Each row holds one of 6 platinum-doped crystals that contain ruthenium. The columns give distance to the site's neighbours, change in volume per atom and density of states near the Fermi level. The values come from calculations with r2SCAN in the unnamed plane-wave code.

| crystal | crystal structure | defect | mean distance to neighbours (Å) | change in volume (%) | DOS within 0.4 eV of the Fermi level (states/eV per atom) |
|---|---|---|---|---|---|
| ThRu2 | I4_1/amd | Pt-doped, +1% biaxial strain in the (001) plane, cell of 24 atoms | 2.74 | 0.274 | 1.03 |
| Al4RhRu3 | Im-3m | Pt-doped, cell of 32 atoms | 2.62 | 0.281 | 0.60 |
| Ru | fcc | Pt-doped, cell of 27 atoms | 2.71 | 0.420 | 0.99 |
| Al4CuRu | P4/nmm | Pt-doped, cell of 24 atoms | 2.56 | 0.608 | 0.39 |
| Al6CoRh2Ru3 | Cmmm | Pt-doped, cell of 48 atoms | 2.63 | 0.782 | 0.41 |
| AlRu | CsCl type | Pt-doped, cell of 32 atoms | 2.60 | 0.838 | 0.75 |

The distance to the site's neighbours ranges from 2.56 Å for Pt-doped Al4CuRu to 2.74 Å for Pt-doped ThRu2. Crystals with a higher density of states near the Fermi level mostly have a larger distance to the site's neighbours as well. The rule has exceptions. One exception is Pt-doped AlRu. Its density of states near the Fermi level of 0.75 states/eV per atom exceeds the 0.41 states/eV per atom of Pt-doped Al6CoRh2Ru3. Its distance to the site's neighbours, 2.60 Å, is nevertheless smaller than the 2.63 Å of Pt-doped Al6CoRh2Ru3.